The table below lists the effective electron mass and maximum zone-centre phonon frequency without LO shift of 12 crystals of two elements, calculated with PBEsol in VASP.

```
crystal,electron mass (mₑ),"max. phonon at Γ, no LO shift (cm⁻¹)"
Cu2O (Pn-3m),0.95,654
MgF2 (fluorite),0.50,397
GaF3 (R-3c),0.50,639
HfC (P6_3mc),0.41,665
B6P (R-3m),0.37,1057
CsI (rock salt),0.34,62
Mg3P2 (P-3m1),0.33,339
AlN (wurtzite),0.30,715
Li3P (P6_3/mmc),0.29,492
SnO2 (I4_1/amd),0.21,724
SnO2 (P4_2/mnm),0.18,733
K3Sb (Fm-3m),0.12,116
```

Within this table, the effective electron mass and the maximum zone-centre phonon frequency without LO shift show no clear relation to each other. Among these crystals, the maximum zone-centre phonon frequency without LO shift is highest for B6P (1057 cm⁻¹) and lowest for CsI (62 cm⁻¹).